Table of Fermi velocity and density of states near the Fermi level for crystals that contain carbon

Using GPAW 26.7.0 with PBE, we calculated the Fermi velocity and density of states near the Fermi level of 9 crystals that contain carbon. Here are the numbers. Before these calculations, all structures were relaxed with r2SCAN.

```
crystal,mean Fermi velocity (×10⁵ m/s),DOS within 0.2 eV of the Fermi level (states/eV per atom)
ZrHfCN (R3m),8.33,0.24
WC (wurtzite),3.40,0.25
HfMoC2 (R-3m),5.05,0.32
LaC2 (I4/mmm),7.12,0.35
TiVCN (R3m),4.19,0.43
HfVCN (R3m),3.92,0.46
TaNbSiC (R3m),4.81,0.67
TiWSiC (Pmm2),2.58,0.75
NbVSiC (R3m),3.35,0.92
```

Broadly speaking, the crystals whose density of states near the Fermi level is higher are the ones whose Fermi velocity is lower. The trend does not hold for TaNbSiC and WC. The density of states near the Fermi level is 0.67 states/eV per atom for TaNbSiC and 0.25 states/eV per atom for WC, while the Fermi velocity is 4.81 ×10⁵ m/s for TaNbSiC, which is higher than the 3.40 ×10⁵ m/s of WC. The 3 crystals that contain silicon have a mean density of states near the Fermi level of 0.78 states/eV per atom, compared with 0.34 states/eV per atom for the others.